Results for crystals that contain oxygen: net spin moments per atom

This section reports net spin moments per atom of 13 crystals that contain oxygen, computed with vdW-DF-cx in SIESTA 5.4.2. The calculations were performed on structures previously relaxed with PBE. Mean atomic masses follow from the formula of each crystal and are not results of the calculations. The results say nothing about whether every crystal listed can be produced. Some of them exist only on paper.

<table>
<tr><th>crystal</th><th>structure</th><th>net moment per atom (μB)</th><th>mean atomic mass (u)</th></tr>
<tr><td>CrO2</td><td>P4_2/mnm</td><td>0.667</td><td>28.00</td></tr>
<tr><td>La2CrFeO6</td><td>P4/mmm</td><td>0.594</td><td>48.17</td></tr>
<tr><td>NaCoO2</td><td>Pmmn</td><td>0.478</td><td>28.48</td></tr>
<tr><td>La2VFeO6</td><td>P4/mmm</td><td>0.442</td><td>48.06</td></tr>
<tr><td>SrRuO3</td><td>cubic perovskite</td><td>0.339</td><td>47.34</td></tr>
<tr><td>NbV2MoO8</td><td>Pmmm</td><td>0.312</td><td>34.89</td></tr>
<tr><td>Na5CoSO2</td><td>P4/mmm</td><td>0.222</td><td>26.44</td></tr>
<tr><td>ZnNiC2O6</td><td>R-3</td><td>0.200</td><td>24.41</td></tr>
<tr><td>CrNiC2O6</td><td>R-3</td><td>0.200</td><td>23.07</td></tr>
<tr><td>TiTaO4</td><td>P2_1/c</td><td>0.158</td><td>48.80</td></tr>
<tr><td>TiRuPb2O6</td><td>Pmm2</td><td>0.065</td><td>65.93</td></tr>
<tr><td>NbIr2RuO8</td><td>Cmm2</td><td>0.000</td><td>58.87</td></tr>
<tr><td>CaMnO3</td><td>I4/mcm</td><td>0.000</td><td>28.60</td></tr>
</table>

No clear relation between the net spin moment per atom and the mean atomic mass is apparent in this table. The mean net spin moment per atom is 0.487 μB over the 3 crystals that contain chromium and 0.222 μB over all other entries.